**Crystals that contain boron and their bulk modulus, transverse speed of sound and mean nearest-neighbour distance**

What follows is a table of 14 crystals that contain boron with their bulk modulus, transverse speed of sound and mean nearest-neighbour distance. None of the values is measured. All were calculated at the PBEsol level using VASP.

```
crystal,structure,bulk modulus (GPa),transverse speed of sound (km/s),mean nearest-neighbour distance (Å)
NbB2,P6/mmm,303.15,5.58,2.00
GaB2N3,Imm2,299.86,6.77,1.62
Nb2VB6,R-3m,298.84,5.90,1.96
HfNbB4,Pmmm,283.52,5.09,2.01
MoB3,R-3m,282.70,6.26,1.87
AlWB,Cmcm,239.48,3.80,2.16
In3BN4,P-43m,172.47,3.41,1.83
YCo2B2,I4/mmm,152.98,4.17,2.16
B4Sb2AsP,I-42m,125.98,4.44,2.07
AlBP2,P3m1,108.22,5.22,2.08
Al3BP4,P-43m,100.25,4.82,2.16
Al3B2As3P2,R3m,91.80,3.85,2.19
AlBAs2,R3m,90.34,3.72,2.18
LiSnBO4,I-4,81.56,3.08,1.62
```

The bulk modulus and the transverse speed of sound tend to move together. A higher bulk modulus usually comes with a higher transverse speed of sound, but not in every case. The tendency does not always hold. For AlWB the bulk modulus is 239.48 GPa, for AlBP2 it is 108.22 GPa. The transverse speed of sound of AlWB is 3.80 km/s, which is lower than the 5.22 km/s of AlBP2. We see the same kind of departure with In3BN4 and Al3BP4. Here the bulk modulus is higher for In3BN4 (172.47 GPa) than for Al3BP4 (100.25 GPa), and still the transverse speed of sound of In3BN4 is lower, at 3.41 km/s as opposed to 4.82 km/s for Al3BP4.